A table of heat capacity at 300 K and shear modulus for crystals that contain indium

We calculated the heat capacity at 300 K and shear modulus of 13 crystals that contain indium with PBEsol, using VASP 6.6.1, and collect the results here. The mean atomic mass is included for reference and follows from the formula, not from any calculation.

| crystal | isobaric heat capacity at 300 K (J/(K·mol of atoms)) | mean atomic mass (u) | shear modulus (GPa) |
|---|---|---|---|
| InNiBi (half-Heusler) | 25.4 | 127.5 | 29 |
| Cs2InAgCl6 (Fm-3m) | 25.2 | 70.1 | 12 |
| In3Pd2 (P-3m1) | 25.1 | 111.5 | 46 |
| In2Pt (antifluorite) | 25.0 | 141.6 | 31 |
| Na2In2Se3S (Cm) | 24.6 | 68.1 | 26 |
| InCuTe2 (I-42d) | 24.3 | 108.4 | 21 |
| ZnGaInTe4 (I-4) | 24.3 | 108.6 | 19 |
| V2In (I4/mmm) | 23.9 | 72.2 | 91 |
| In3AsP2 (P3m1) | 23.1 | 80.2 | 30 |
| In3P2N (P3m1) | 22.1 | 70.1 | 31 |
| Al2InP3 (Imm2) | 21.3 | 43.6 | 41 |
| NbInO4 (P2/c) | 19.2 | 45.3 | 65 |
| GaInN2 (R3m) | 18.9 | 53.1 | 70 |

In this table, InNiBi has the highest heat capacity at 300 K, at 25.4 J/(K·mol of atoms), and GaInN2 the lowest, at 18.9 J/(K·mol of atoms). The mean atomic mass and the heat capacity at 300 K tend to move in the same direction here, so crystals with a higher mean atomic mass generally have a higher heat capacity at 300 K.

One exception is ZnGaInTe4, with a mean atomic mass of 108.6 u and a heat capacity at 300 K of 24.3 J/(K·mol of atoms), compared with Cs2InAgCl6, with a mean atomic mass of 70.1 u and a heat capacity at 300 K of 25.2 J/(K·mol of atoms). Its mean atomic mass is higher, but its heat capacity at 300 K is lower. Comparing In3AsP2 with Na2In2Se3S gives a further exception. The mean atomic mass is higher for In3AsP2 (80.2 u against 68.1 u), but the heat capacity at 300 K of In3AsP2 is lower (23.1 J/(K·mol of atoms) against 24.6 J/(K·mol of atoms)).